The table below lists the static permittivity, volume per atom and electronic permittivity of 6 crystals of space group P4mm. All values were calculated with r2SCAN in the unnamed code. Whether all of these crystals can be made is not shown by calculations of this kind, and some of them exist only on paper.

| crystal | static relative permittivity | volume per atom (Å³) | electronic relative permittivity |
|---|---|---|---|
| Th2SeSO2 | 25.3 | 18.6 | 7.093 |
| Cs2Ca2SbAs | 10.9 | 40.4 | 5.515 |
| Cs2Ca2AsP | 11.4 | 36.0 | 5.345 |
| RbNbO3 | 29.8 | 16.2 | 3.890 |
| MgTiO3 | 12.6 | 12.4 | 3.817 |
| Ba2IClF2 | 8.3 | 27.4 | 3.053 |

For Cs2Ca2SbAs, the volume per atom is largest in the table, at 40.4 Å³. For MgTiO3, it is smallest, at 12.4 Å³. In general, the static permittivity tends to be lower where the volume per atom is larger. This is a tendency, not a strict rule. An exception to this tendency is formed by Th2SeSO2 and MgTiO3. The volume per atom of Th2SeSO2 is larger (18.6 Å³ against 12.4 Å³), yet its static permittivity (25.3) is higher than that of MgTiO3 (12.6).